This table covers 10 crystals that contain aluminium. Their band gap, elastic constant C44, Debye temperature and elastic constant C12 were calculated with LDA using CP2K.

```
crystal              band gap (eV)  C44 (GPa)  elastic Debye temperature (K)  C12 (GPa)
LaAl2 (cubic Laves)          0.000      44.36                         373.07       34.2
Al2Co (CdI2 type)            0.000      58.18                         513.27      102.9
AlGaIn2Sb4 (R3m)             0.000      23.77                         230.43       33.8
AlInSbN (R3m)                0.000      24.35                         254.60       60.4
CaAl2 (cubic Laves)          0.000      46.42                         509.69       29.2
Al2GaSb2P (P3m1)             0.178      32.75                         328.93       38.9
Al3GaSb4 (P-43m)             0.475      41.38                         287.42       41.1
AlInAs2 (R3m)                0.549      30.17                         301.74       42.9
AlIn3P4 (P-4m2)              1.039      48.38                         337.10       35.0
AlGaCdTe4 (I-4)              1.255      28.10                         197.38       22.2
```

The Debye temperature ranges from 197.38 K for AlGaCdTe4 to 513.27 K for Al2Co. Crystals with a higher Debye temperature tend to have a higher elastic constant C44 as well. Compared with AlIn3P4, LaAl2 has a higher Debye temperature, 373.07 K against 337.10 K. Even so, its elastic constant C44 of 44.36 GPa is lower than that of AlIn3P4, 48.38 GPa. Split by whether they contain gallium, the crystals give mean Debye temperatures of 261.04 K for the 4 that do and 381.58 K for the others.

Measured band gaps are usually larger than those calculated with LDA.